Crystals of space group P-6m2 that contain iodine: density and lattice parameter a

These are my rev-vdW-DF2 results from Quantum ESPRESSO for 12 crystals of space group P-6m2 that contain iodine, listing the density and lattice parameter a of each.

| crystal | density (g/cm³) | a (Å) |
|---|---|---|
| WBiI | 11.30 | 3.3948 |
| WAsI | 9.92 | 3.3929 |
| WSbI | 9.90 | 3.3737 |
| MoBiI | 9.29 | 3.4449 |
| WPI | 9.27 | 3.3776 |
| WMoP2I2 | 8.08 | 3.3781 |
| CrWP2I2 | 7.60 | 3.3583 |
| MoAsI | 7.58 | 3.4170 |
| NbSbI | 7.37 | 3.4743 |
| ZnPbBiI | 7.24 | 3.9091 |
| NbPI | 5.48 | 3.7189 |
| Ge3SnI8 | 4.74 | 4.1358 |

The lattice parameter a ranges from 3.3583 Å for CrWP2I2 up to 4.1358 Å for Ge3SnI8. The lattice parameter a and the density run against each other fairly well: a larger lattice parameter a mostly means a lower density, with some exceptions.

I'd point to WBiI and CrWP2I2 as one exception. The lattice parameter a is 3.3948 Å for WBiI and 3.3583 Å for CrWP2I2, while the density is 11.30 g/cm³ for WBiI and 7.60 g/cm³ for CrWP2I2, so the density of WBiI is higher despite its larger lattice parameter a. The mean lattice parameter a is 3.3792 Å among the 6 crystals that contain tungsten, against 3.6833 Å among those that don't.